# Electron affinity, ionisation energy, minimum direct gap and surface energy of films with (010) faces

The following table gives the electron affinity, ionisation energy, minimum direct gap and surface energy of 11 films with (010) faces, as calculated with PBE in the unnamed plane-wave code.

```
crystal,crystal structure,film,electron affinity (eV),ionisation energy (eV),minimum direct gap (eV),surface energy (J/m²)
SiGeSnN4(010),P2_1/m,7.9 Å,5.486,5.7,0.2,1.7
Ga2SiGeO7(010),Cm,12.2 Å,5.280,7.2,2.0,1.4
GaIn5As6(010),Cm,6.5 Å,4.283,4.9,0.8,0.5
Cd2Hg3Te3Se2(010),Cm,6.9 Å,4.256,5.2,1.0,0.2
AlGaInBSb4(010),Cm,10.7 Å,4.095,4.7,0.7,0.2
Al3InSb2P2(010),Cm,8.4 Å,4.056,5.2,1.3,0.6
ScAlIn2N4(010),Cm,5.2 Å,3.915,4.6,0.7,1.4
Ga4SbAs2P(010),Cm,8.2 Å,3.889,4.9,1.2,0.5
Al2GaAs2P(010),Cm,4.0 Å,3.682,5.6,2.0,0.6
Mg2ZnO3(010),Immm,8.6 Å,2.636,5.0,2.4,0.8
HfO2(010),P2_1/c,5.2 Å,1.995,3.9,1.9,2.3
```

Among the crystals in the table, 3 contain oxygen. Their mean surface energy was 1.5 J/m², while that of the others was 0.7 J/m². Ordering the crystals by surface energy did not bring their minimum direct gap into any evident pattern.